This table gives 14 point defects in crystals that contain thallium and their maximum shift of a host atom, defect formation energy and outward shift of the neighbours. All values come from PBEsol calculations run in VASP 6.6.1.

```
crystal        crystal structure                                                                  defect  max. shift of a host atom (Å)  defect formation energy (eV)  mean outward shift of neighbours (Å)
Y3TlC                      Pm-3m                                      Y-on-Tl antisite, cell of 40 atoms                           0.06                           3.4                                  0.06
Ba2LaTlCu2O7                Pmm2                               O vacancy (site 1 of 4), cell of 25 atoms                           0.11                           2.9                                  0.02
TlPt5Si                   P4/mmm  Tl vacancy, +2.25% biaxial strain in the (001) plane, cell of 27 atoms                           0.13                           2.5                                 −0.08
TlNi2S2                   I4/mmm                                     Tl-on-Ni antisite, cell of 25 atoms                           0.46                           2.3                                  0.46
TlMo3Te3                  P6_3/m                                     Te-on-Mo antisite, cell of 28 atoms                           0.48                           2.0                                  0.15
Tl3SbS3                      R3m                                      S-on-Sb antisite, cell of 28 atoms                           0.15                           1.8                                 −0.14
GaTlAsP                      R3m                                     As-on-Ga antisite, cell of 28 atoms                           0.19                           1.8                                  0.10
Tl2Pt10AsP                  Pmmm                        P-on-Pt antisite (site 4 of 5), cell of 28 atoms                           0.22                           1.6                                  0.21
TlBiTeSe                     R3m                                     Te-on-Tl antisite, cell of 28 atoms                           0.51                           1.6                                 −0.10
TlNi2Se2                  I4/mmm                                     Se-on-Tl antisite, cell of 25 atoms                           0.20                           1.2                                 −0.07
InTlS2                      R-3m                                            Tl vacancy, cell of 27 atoms                           0.09                           1.0                                  0.01
Al3Tl3SbAs2P3               P31m              As-on-Tl antisite (next to 1 As and 3 P), cell of 36 atoms                           0.13                           0.6                                 −0.07
TlAuP2                       R3m                                            Au vacancy, cell of 27 atoms                           2.29                          −0.8                                 −0.71
Ba2TlPCl2                  P-6m2                                      Cl-on-P antisite, cell of 24 atoms                           0.64                          −2.9                                  0.15
```

The outward shift of the neighbours does not follow the defect formation energy in any clear way here. Of the crystals in the table, the Tl-on-Ni antisite in TlNi2S2 has the largest outward shift of the neighbours, at 0.46 Å. The Au vacancy in TlAuP2 has the smallest, at −0.71 Å. Only neutral defects are considered. The pure elements serve as the source and sink of the exchanged atoms.